## Table of substitution energy, change in volume per atom and density of states near the Fermi level for point defects in crystals that contain tellurium

My calculations with PBE in VASP 6.6.1 gave the substitution energy, change in volume per atom and density of states near the Fermi level of the 7 point defects in crystals that contain tellurium shown in the table.

\begin{tabular}{lrrrrr}
\hline
crystal & crystal structure & defect & substitution energy (eV) & change in volume (\%) & DOS within 0.4 eV of the Fermi level (states/eV per atom) \\
\hline
Be3Cd2TeS4 & R3m & As-doped, cell of 30 atoms & 1.609 & 0.099 & 0.10 \\
In2PTe & R-3m & Cl-doped, cell of 28 atoms & -1.176 & 2.642 & 0.28 \\
GaTe & NiAs type & Cd-doped, cell of 36 atoms & -0.042 & 0.504 & 0.31 \\
GaIn2Te3 & P-3m1 & Si-doped, cell of 24 atoms & 0.932 & -0.865 & 0.45 \\
GaCuTe2 & R-3m & Pb-doped, cell of 28 atoms & -0.111 & 4.339 & 0.52 \\
TeS3 & Im-3m & P-doped, cell of 32 atoms & -0.357 & -1.591 & 0.56 \\
Ni5Te8 & P-3m1 & Co-doped, cell of 26 atoms & -0.020 & 0.407 & 0.60 \\
\hline
\end{tabular}

At the top of the range for density of states near the Fermi level is Co-doped Ni5Te8 with 0.60 states/eV per atom, and at the bottom is As-doped Be3Cd2TeS4 with 0.10 states/eV per atom. I could not find any clear relation between the substitution energy and the density of states near the Fermi level in this table.

Here the defects carry no charge, and their energies assume that atoms are exchanged with the pure elements.